Calculated volume per atom and density of crystals of space group P-3m1

Set: 13 crystals of space group P-3m1. Quantities: volume per atom and density. Source: r2SCAN-L calculations in VASP 6.6.1. The column of mean atomic mass needs no calculation. The formula fixes it.

| crystal | mean atomic mass (u) | volume per atom (Å³) | density (g/cm³) |
|---|---|---|---|
| Mg2CrMoN4 | 31.6 | 9.17 | 5.718 |
| SiC | 20.0 | 10.64 | 3.128 |
| CrMoP2 | 52.5 | 13.51 | 6.450 |
| Al3Cu2 | 41.6 | 14.58 | 4.738 |
| Ga3Cu2 | 67.3 | 15.27 | 7.311 |
| AuPd | 151.7 | 16.78 | 15.014 |
| MgCdS2 | 50.2 | 19.06 | 4.375 |
| SiGe | 50.4 | 21.33 | 3.920 |
| MgCdSe2 | 73.7 | 21.94 | 5.575 |
| Y3Mg2Zn | 63.5 | 25.41 | 4.146 |
| Y3Mg2Al | 57.1 | 25.45 | 3.723 |
| Y3Mg2In | 71.7 | 26.63 | 4.471 |
| MgCdTe2 | 98.0 | 27.30 | 5.959 |

A higher mean atomic mass usually goes with a larger volume per atom in this table. AuPd goes against this. Its mean atomic mass is higher than that of Y3Mg2Al (151.7 u against 57.1 u). Yet its volume per atom is smaller (16.78 Å³ against 25.45 Å³). One more exception concerns Ga3Cu2 and SiGe. The mean atomic mass is 67.3 u for Ga3Cu2 and 50.4 u for SiGe, so it is higher for Ga3Cu2. The volume per atom is 15.27 Å³ for Ga3Cu2 and 21.33 Å³ for SiGe. So Ga3Cu2 has the smaller volume per atom here as well.